For 10 arsenic-doped crystals, I computed the distance to the site's neighbours and substitution energy with MACE at the MACE-MPA-0 level, and the results are collected in the following table.

| crystal | crystal structure | defect | mean distance to neighbours (Å) | substitution energy (eV) |
|---|---|---|---|---|
| CaS | zinc blende | As-doped, cell of 32 atoms | 2.8199 | 2.41 |
| TiSi | Cmmm | As-doped, +0.8% biaxial strain in the (010) plane, cell of 32 atoms | 2.8142 | 0.38 |
| SnS2 | – | As-doped, sheet, cell of 36 atoms | 2.7135 | 1.49 |
| HgS | P6_3mc | As-doped, +0.75% biaxial strain in the (0001) plane, cell of 32 atoms | 2.5936 | 0.84 |
| SiGe | R-3m | As-doped, −1% biaxial strain in the (0001) plane, cell of 28 atoms | 2.4730 | 0.01 |
| GaSe | – | As-doped, sheet, cell of 36 atoms | 2.4137 | 1.29 |
| SiP | – | As-doped, sheet, cell of 36 atoms | 2.3767 | 0.02 |
| Co3NiSi8 | C2/m | As-doped, cell of 36 atoms | 2.3557 | 0.97 |
| TiSiC2 | P6_3mc | As-doped, cell of 32 atoms | 2.3075 | 1.53 |
| TaSiC2 | P3m1 | As-doped, cell of 48 atoms | 2.2616 | 1.38 |

Across this set, the distance to the site's neighbours gives no reliable indication of the substitution energy. The 6 crystals that contain silicon have a mean substitution energy of 0.71 eV, and the others one of 1.51 eV. The substitution energy ranges from 0.01 eV for As-doped SiGe to 2.41 eV for As-doped CaS.